**Calculated mean nearest-neighbour distance and surface energy of films with (001) faces**

This report covers 19 films with (001) faces. Their mean nearest-neighbour distance and surface energy were obtained from PBEsol calculations carried out in VASP and are given in the following table.

```
crystal,crystal structure,film,mean nearest-neighbour distance (Å),surface energy (J/m²)
Ti3CN2(001),I4/mmm,12.7 Å,2.08,1.34
SiO2(001),P4_32_12,8.8 Å,1.59,2.06
CrMoSi2(001),P2_1,14.1 Å,2.38,2.50
W3Si4Ge2(001),C2/m,18.0 Å,2.57,2.92
CdO(001),rock salt,7.0 Å,2.35,0.68
RuSbS(001),P2_1/c,11.5 Å,2.37,1.29
WMo(001),P2_1/m,5.1 Å,2.48,3.63
CsSbO2(001),C2/c,7.1 Å,2.21,0.28
Fe2MoB4(001),Immm,12.5 Å,1.94,2.74
Ta2NbSi6(001),C222,6.6 Å,2.59,2.63
CaBi2(001),Cmcm,4.5 Å,3.06,0.57
NbWSi4(001),I4_1/amd,16.0 Å,2.57,2.42
NiAs2(001),Pnnm,3.6 Å,2.24,1.12
VNi2(001),Immm,18.8 Å,2.48,3.03
BeO(001),P4_2/mnm,13.4 Å,1.59,1.91
TiSiGe(001),C2/c,10.8 Å,2.55,1.91
ScN(001),rock salt,17.9 Å,2.21,1.35
MoB(001),Cmcm,6.1 Å,2.02,3.80
MnAu2(001),I4/mmm,4.3 Å,2.76,1.47
```

For these crystals, surface energy and mean nearest-neighbour distance appear to vary independently of each other.